Computed volume per atom, net spin moment per atom and degree of spin polarisation near the Fermi level for crystals of space group P4/mmm

We calculated the volume per atom, net spin moment per atom and degree of spin polarisation near the Fermi level of 9 crystals of space group P4/mmm with PBEsol in the unnamed code. The results are collected in the table.

| crystal | volume per atom (Å³) | net moment per atom (μB) | degree of spin polarisation (%) |
|---|---|---|---|
| FeCo3 | 10.620 | 1.810 | 58.5 |
| CoCuAg2 | 13.878 | 0.429 | 65.6 |
| Mn4Co3Pd | 11.944 | 2.114 | 70.0 |
| MgCoPb2O4 | 14.268 | 0.075 | 28.2 |
| Mn4Co3Pt | 11.963 | 2.107 | 77.1 |
| Co3BN3 | 8.354 | 0.211 | 3.0 |
| Al2Ni3 | 11.440 | 0.018 | 9.6 |
| Ba2MnCrO6 | 11.721 | 0.498 | 91.6 |
| Mn4Co3Ni | 11.291 | 2.068 | 60.0 |

The degree of spin polarisation near the Fermi level ranges from 3.0 % for Co3BN3 to 91.6 % for Ba2MnCrO6. Crystals with a higher degree of spin polarisation near the Fermi level mostly have a larger net spin moment per atom as well. The tendency fails for CoCuAg2 and FeCo3. Although CoCuAg2 has the higher degree of spin polarisation near the Fermi level, 65.6 % against 58.5 %, its net spin moment per atom of 0.429 μB is smaller than the 1.810 μB of FeCo3. Of the crystals in the table, 4 contain manganese. Their mean degree of spin polarisation near the Fermi level is 74.7 %, while the others average 33.0 %.